**Computed change in volume per atom and distance to the site's neighbours: indium-doped crystals**

Each row of the table below is one of 7 indium-doped crystals. The columns give the change in volume per atom and distance to the site's neighbours, which we calculated with PBE+D3 in CP2K 2026.2.

| crystal | crystal structure | defect | change in volume (%) | mean distance to neighbours (Å) |
|---|---|---|---|---|
| HgS | P3_221 | In-doped, cell of 24 atoms | -2.58 | 2.600 |
| Li4GaAu2Pb | R3m | In-doped, cell of 32 atoms | -1.29 | 2.965 |
| CaSeO4 | I4_1/a | In-doped, cell of 24 atoms | -0.80 | 2.409 |
| Si4Ge3Sn2C3 | P3m1 | In-doped, cell of 36 atoms | -0.58 | 2.290 |
| HgCdTe2 | R3m | In-doped, cell of 28 atoms | 0.80 | 2.873 |
| CdHgTeSe | R3m | In-doped, cell of 28 atoms | 0.97 | 2.768 |
| ZnSnTe2 | R3m | In-doped, cell of 28 atoms | 1.24 | 2.846 |

Sorting the crystals by change in volume per atom did not put the distance to the site's neighbours in any clear order.